Maximum gap near the Fermi level and distance to the site's neighbours of point defects in crystals that contain copper

For this exercise we take 12 point defects in crystals that contain copper and tabulate their maximum gap near the Fermi level and distance to the site's neighbours, values that were calculated with PBEsol using GPAW.

| crystal | crystal structure | defect | max. gap near the Fermi level (eV) | mean distance to neighbours (Å) |
|---|---|---|---|---|
| TaCu3S4 | P-43m | 25% As | 1.53 | 2.4500 |
| CdCu2SnTe4 | I-42m | 25% S | 0.24 | 2.3988 |
| CuBS2 | I-42d | 12.5% Si, +0.5% biaxial strain in the (001) plane | 1.60 | 2.1549 |
| LiGa2CuSe4 | I-4 | Ge-doped, cell of 32 atoms | 0.38 | 2.5364 |
| VCu3Se4 | P-43m | Zn-doped, cell of 32 atoms | 0.54 | 2.4230 |
| Cu2O | Pn-3m | 25% N | 0.77 | 1.8082 |
| AlCuTe2 | I-42d | Pb-doped, cell of 32 atoms | 0.45 | 2.9518 |
| GaCuSe2 | I-42d | 25% As, +1.2% biaxial strain in the (001) plane | 0.23 | 2.3854 |
| NbCu3Se4 | P-43m | Re-doped, cell of 32 atoms | 0.74 | 2.4016 |
| TaCu2AgSe4 | P-42m | Sn-doped, cell of 32 atoms | 1.19 | 2.5816 |
| CdCu2GeS4 | Pmn2_1 | 6.25% Br | 0.34 | 2.6292 |
| CuAuO | Cmme | Pb-doped, cell of 24 atoms | 0.40 | 2.3659 |

The maximum gap near the Fermi level ranges from 0.23 eV for GaCuSe2 with 25% As up to 1.60 eV for CuBS2 with 12.5% Si. The distance to the site's neighbours does not follow the maximum gap near the Fermi level in any obvious way here. If we split the table, the 3 crystals that contain sulfur come to a mean maximum gap near the Fermi level of 1.16 eV, and the remaining ones to 0.55 eV.